VASP 6.6.1 calculations with LDA gave the volume per atom and density of states near the Fermi level of the 9 crystals that contain copper tabulated below.

```
crystal            volume per atom (Å³)  DOS within 0.2 eV of the Fermi level (states/eV per atom)
Nb3Co2Cu (P4/mmm)                13.740                                                       0.98
CuO (P4_2/mnm)                   11.242                                                       0.97
TiNb2NiCu6 (P4mm)                12.647                                                       0.80
Cu2SiO4 (I-42m)                  10.661                                                       0.48
Cu3AsSe3S (R3m)                  19.678                                                       0.38
CrCuSe2 (R3m)                    17.742                                                       0.29
Cu5AgSn2 (Pm)                    14.158                                                       0.26
Cu2AgSn (Pm)                     14.896                                                       0.24
GaCuSe2 (Pmn2_1)                 21.102                                                       0.05
```

The density of states near the Fermi level is highest for Nb3Co2Cu and lowest for GaCuSe2, at 0.98 states/eV per atom and 0.05 states/eV per atom. Volume per atom and density of states near the Fermi level tend to run opposite ways: a larger volume per atom mostly means a lower density of states near the Fermi level. Against this, Nb3Co2Cu has a larger volume per atom than Cu2SiO4 (13.740 Å³ against 10.661 Å³) but a higher density of states near the Fermi level (0.98 states/eV per atom against 0.48 states/eV per atom). Of the crystals, 3 contain selenium. Their mean density of states near the Fermi level is 0.24 states/eV per atom, against 0.62 states/eV per atom for the rest.